Here we compare 10 crystals of space group I-4 by their minimum direct gaps. The values are not measured but calculated, with AM05 in Quantum ESPRESSO. The calculations use structures that had previously been relaxed with PBEsol. Note the difference in kind: the mean atomic mass comes from the formula, not from the calculations.

```
crystal      minimum direct gap (eV)  mean atomic mass (u)
ZrHfTiSiSe8                    0.224                    81
AlPSe4                         1.539                    62
ZrHfTiSiS8                     0.582                    50
ZrHfTiSiO8                     3.504                    39
Mg2SiSnN4                      2.442                    31
ZrSi2GeO8                      2.396                    29
GaPO4                          5.140                    27
AlPO4                          5.884                    20
BPO4                           7.631                    18
LiH2N                          3.560                     6
```

As a rule, though not always, the crystals whose mean atomic mass is higher are those whose minimum direct gap is smaller. The tendency has exceptions. One is ZrHfTiSiO8, which has a higher mean atomic mass than ZrSi2GeO8 (39 u against 29 u) but a minimum direct gap of 3.504 eV, larger than the 2.396 eV of ZrSi2GeO8. Likewise, AlPO4 and LiH2N do not follow the pattern. The mean atomic mass of AlPO4 is higher than that of LiH2N (20 u and 6 u respectively), whereas its minimum direct gap is larger (5.884 eV against 3.560 eV).